For 8 crystals of space group P-6m2 the calculated degree of spin polarisation near the Fermi level, net spin moment per atom and density of states near the Fermi level are given below. The calculations used PBE and were run in VASP.

```
crystal     degree of spin polarisation (%)  net moment per atom (μB)  DOS within 0.2 eV of the Fermi level (states/eV per atom)
YCo4Ni                                   76                     0.982                                                       1.41
Co3Cu                                    68                     1.193                                                       1.03
Co2NiCu                                  66                     0.987                                                       0.95
Ti2Co2SiGe                               51                     0.440                                                       1.31
Co2Pt2SiGe                               35                     0.382                                                       0.67
Cr3In2Fe3                                29                     0.764                                                       0.73
Sc2CrSiN4                                18                     0.405                                                       0.36
CoRu3                                    15                     0.320                                                       0.93
```

Co3Cu has the largest net spin moment per atom here, at 1.193 μB, and CoRu3 the smallest, at 0.320 μB. Crystals with a larger net spin moment per atom tend to have a higher degree of spin polarisation near the Fermi level as well, though not in every case. Compare Co3Cu and YCo4Ni: net spin moment per atom 1.193 μB and 0.982 μB, degree of spin polarisation near the Fermi level 68 % and 76 %. Here the crystal with the larger net spin moment per atom has the lower degree of spin polarisation near the Fermi level, against the trend. Among the 3 crystals that contain silicon, the mean net spin moment per atom is 0.409 μB, compared with 0.849 μB for the remaining ones.